Magnesium-doped crystals: calculated substitution energy, change in volume per atom and distance to the site's neighbours

All entries in the table below, the substitution energy, change in volume per atom and distance to the site's neighbours of 10 magnesium-doped crystals, are results of calculations with PBEsol performed in VASP.

```
crystal	crystal structure	defect	substitution energy (eV)	change in volume (%)	mean distance to neighbours (Å)
La2AlFeO6	R-3	Mg-doped, cell of 40 atoms	-3.6	1.34	2.0093
ScAlGaInO6	R3	Mg-doped, cell of 40 atoms	-0.4	-0.96	2.1431
InAgAu	half-Heusler	Mg-doped, cell of 24 atoms	-0.3	-0.24	2.7507
In2SbP	R3m	Mg-doped, cell of 28 atoms	-0.1	-0.98	2.6676
AlGaIn2Sb4	Pmm2	Mg-doped, cell of 32 atoms	0.0	-0.37	2.7651
AlGaSbP	R3m	Mg-doped, cell of 28 atoms	0.5	0.16	2.6268
SiSn	P3m1	Mg-doped, cell of 36 atoms	1.0	-0.03	2.6276
CaNiH3	cubic perovskite	Mg-doped, cell of 35 atoms	1.5	-2.02	2.4458
AlFeBi2O6	R3	Mg-doped, cell of 40 atoms	1.7	0.87	2.0643
AlCuO2	R-3m	Mg-doped, +0.8% biaxial strain in the (0001) plane, cell of 28 atoms	1.8	-0.13	2.0303
```

Knowing the distance to the site's neighbours of a crystal here tells us little about its substitution energy, since the two do not appear to be related in any clear way. The substitution energy is highest for Mg-doped AlCuO2 (1.8 eV) and lowest for Mg-doped La2AlFeO6 (−3.6 eV). It is instructive to look at Mg-doped La2AlFeO6 and Mg-doped AlCuO2. Their distance to the site's neighbours hardly differs (2.0093 Å, 2.0303 Å), but the substitution energy of Mg-doped La2AlFeO6 is −3.6 eV and that of Mg-doped AlCuO2 is 1.8 eV.